The table below lists volume per atom, density and maximum zone-centre phonon frequency without LO shift for 11 crystals of two elements, all calculated at the MACE-MPA-0 level with MACE 0.3.16.

| crystal | structure | volume per atom (Å³) | density (g/cm³) | max. phonon at Γ, no LO shift (cm⁻¹) |
|---|---|---|---|---|
| Al7Ag | Pmmm | 16.6 | 3.714 | 256.6 |
| NiF2 | rutile | 11.3 | 4.722 | 468.9 |
| Al5Hg | P2/m | 17.8 | 5.209 | 237.8 |
| LuAl3 | Cu3Au type | 18.5 | 5.752 | 267.0 |
| Al4Pt | I4/m | 15.5 | 6.489 | 308.9 |
| TlSe | I4/mcm | 31.1 | 7.567 | 183.7 |
| ScTa | P4/mmm | 20.2 | 9.302 | 81.4 |
| Ta3Te2 | Aem2 | 26.9 | 9.871 | 196.6 |
| TlBi2 | P6/mmm | 32.3 | 10.673 | 67.6 |
| NbPt2 | I4/mmm | 16.7 | 15.993 | 180.7 |
| PdPt3 | I4/mmm | 15.5 | 18.470 | 190.4 |

Where the volume per atom is larger, the maximum zone-centre phonon frequency without LO shift is usually lower. The trend does not hold for LuAl3 and PdPt3. Although LuAl3 has the larger volume per atom (18.5 Å³ against 15.5 Å³), its maximum zone-centre phonon frequency without LO shift is higher: 267.0 cm⁻¹ against 190.4 cm⁻¹. Among these crystals, TlBi2 has the largest volume per atom (32.3 Å³) and NiF2 the smallest (11.3 Å³). The 3 crystals that contain platinum have a mean volume per atom of 15.9 Å³, and the others one of 21.8 Å³.